Outward shift of the neighbours, maximum shift of a host atom and defect formation energy for a set of potassium vacancies

We calculated the outward shift of the neighbours, maximum shift of a host atom and defect formation energy of 9 potassium vacancies with PET-OMat-S+D3(BJ), using UPET 0.3.1. The results are collected in the table.

```
crystal,crystal structure,defect,mean outward shift of neighbours (Å),max. shift of a host atom (Å),defect formation energy (eV)
KHgAs,P6_3/mmc,"K vacancy, cell of 23 atoms",-0.018,0.1,2.3
KLaZnH6,P3m1,"K vacancy, cell of 53 atoms",-0.009,0.1,1.5
K2TaNbO6,Fm-3m,"K vacancy, cell of 39 atoms",0.017,0.1,4.0
K2BrCl,P4/mmm,"K vacancy (next to 2 Br and 4 Cl), cell of 31 atoms",0.081,0.1,3.6
KCd4P3,R-3m,"K vacancy, −3% biaxial strain in the (0001) plane, cell of 31 atoms",-0.049,0.2,2.1
K4Br3Cl,Im-3m,"K vacancy, cell of 31 atoms",0.093,0.2,3.5
K4ZnAs2,R-3m,"K vacancy (9-fold site), cell of 27 atoms",-0.065,0.3,1.5
K6Si2O7,P2_1/c,"K vacancy (site 1 of 3), cell of 29 atoms",0.134,0.5,3.2
KGa3,I-4m2,"K vacancy (19-fold site), cell of 23 atoms",-0.090,1.3,1.0
```

In most cases, the crystals with a higher defect formation energy are also those with a larger outward shift of the neighbours. Compare the K vacancy in K2TaNbO6 with the K vacancy in K6Si2O7. The defect formation energy of the K vacancy in K2TaNbO6 is higher (4.0 eV against 3.2 eV), while its outward shift of the neighbours is smaller (0.017 Å against 0.134 Å), contrary to the tendency. Of the crystals in the table, the K vacancy in K2TaNbO6 has the highest defect formation energy (4.0 eV) and the K vacancy in KGa3 the lowest (1.0 eV). All defects considered here are neutral. Their energies refer to atoms exchanged with the pure elements.